The shear modulus, band gap and volume per atom of crystals that contain tellurium

For 6 crystals that contain tellurium, the shear modulus, band gap and volume per atom come from calculations with BLYP+D3(BJ) in SIESTA 5.4.2. The table collects them.

```
crystal,structure,shear modulus (GPa),band gap (eV),volume per atom (Å³)
Mg3TeSeS,Imm2,14,2.366,26.50
Mg2ZnCdTe4,P3m1,13,1.254,32.17
Zn3TeSeS,Imm2,23,1.142,23.76
ZnTe,P6_222,33,0.697,25.16
Cd3TeSeS,Imm2,11,0.589,29.48
MgTe,rock salt,41,0.487,25.25
```

Crystals with a higher shear modulus mostly have a smaller volume per atom. Compare MgTe with Zn3TeSeS. The shear modulus is 41 GPa for MgTe and 23 GPa for Zn3TeSeS. The volume per atom is 25.25 Å³ for MgTe and 23.76 Å³ for Zn3TeSeS, so it is larger for the crystal with the higher shear modulus. The mean shear modulus is 16 GPa for the 3 crystals that contain sulfur, and 29 GPa for the others.

The calculations give no answer on whether all these crystals can be made. Some of them are only hypothetical.